## Electron affinity, ionisation energy and surface energy of films with (010) faces that contain silicon

For 11 films with (010) faces that contain silicon I computed electron affinity, ionisation energy and surface energy at the PBE level in GPAW. The table gives the values.

```
crystal,crystal structure,film,electron affinity (eV),ionisation energy (eV),surface energy (J/m²)
TiSiO4(010),Pmn2_1,9.0 Å,4.679,7.57,0.6
SiGeN2O(010),Cc,8.6 Å,4.308,6.56,1.7
Si6GeC(010),Cm,7.4 Å,4.896,4.94,1.2
MgSiSb2(010),Pna2_1,13.5 Å,4.082,4.88,0.4
Si3GeC4(010),Cm,4.3 Å,4.665,4.71,1.4
SiGe2Pb(010),Cm,4.2 Å,4.240,4.60,0.6
HfVSi4(010),Amm2,7.1 Å,4.550,4.57,1.6
K2SiPbTe4(010),C2/m,8.4 Å,3.231,4.48,-0.1
HfTi2Si3C6(010),Cm,4.8 Å,4.128,4.19,2.0
ZrSiC2(010),Pmc2_1,6.2 Å,3.462,3.74,1.8
Ba6SiGeI4(010),Fdd2,10.7 Å,2.226,2.63,0.2
```

Of all the crystals, Si6GeC(010) has the largest electron affinity, at 4.896 eV, and Ba6SiGeI4(010) has the smallest, at 2.226 eV. On the whole, a larger electron affinity goes with a higher ionisation energy in this table. HfVSi4(010) and MgSiSb2(010) are an exception. HfVSi4(010) has the larger electron affinity (4.550 eV against 4.082 eV). Yet its ionisation energy is lower, at 4.57 eV against 4.88 eV. I record a further deviation for Si3GeC4(010) relative to SiGeN2O(010): the electron affinity of Si3GeC4(010) (4.665 eV) is larger than that of SiGeN2O(010) (4.308 eV), whereas the ionisation energy of Si3GeC4(010) (4.71 eV) is lower than that of SiGeN2O(010) (6.56 eV). Although the electron affinity of TiSiO4(010) (4.679 eV) is close to that of Si3GeC4(010) (4.665 eV), their ionisation energies differ clearly, at 7.57 eV and 4.71 eV.